**Calculated change in volume per atom and distance to the site's neighbours across point defects in crystals that contain silicon**

CP2K was used to compute the change in volume per atom and distance to the site's neighbours of 14 point defects in crystals that contain silicon with PBE. The table collects the results.

```
crystal     crystal structure                                                                defect  change in volume (%)  mean distance to neighbours (Å)
WSi2                   I4/mmm                                                                20% Ti                  0.66                           2.6245
TaSi3Ge4                P-43m                                                              16.7% Al                  0.74                           2.5107
Si5Ge4Sn                 Imm2                                                                20% Ga                  2.24                           2.4787
Si3Sn5                  P-43m                                             P-doped, cell of 32 atoms                  0.59                           2.6980
Si3Ge3N8                   Pm                                                               6.25% O                  1.51                           1.8912
Si2Ge                   P-3m1  Co-doped, −1.2% biaxial strain in the (0001) plane, cell of 54 atoms                 -0.03                           2.2296
TiSiN2O                    Cm                                                                 25% F                 -0.25                           1.9486
Si13Ge3                    Cm                                                               7.69% P                 -1.25                           2.3509
SiSn                      R3m                                                                 5% Bi                  0.89                           2.8478
Si6Ge5Sn                 P3m1                                                              16.7% Ga                  1.66                           2.4724
SiGe2                    P3m1                    2.78% As, +4.5% biaxial strain in the (0001) plane                 -0.07                           2.5488
Ti2PtIrSi4                 Pm                       25% Hf, +1.5% biaxial strain in the (100) plane                  1.74                           2.8505
Ni3PtSi4                   R3                                                              12.5% Al                  0.21                           2.6707
SnSiO4                   Cmmm                                             F-doped, cell of 24 atoms                  3.47                           1.7666
```

The distance to the site's neighbours ranges from 1.7666 Å for F-doped SnSiO4 up to 2.8505 Å for Ti2PtIrSi4 with 25% Hf. The distance to the site's neighbours and the change in volume per atom vary here without a clear connection.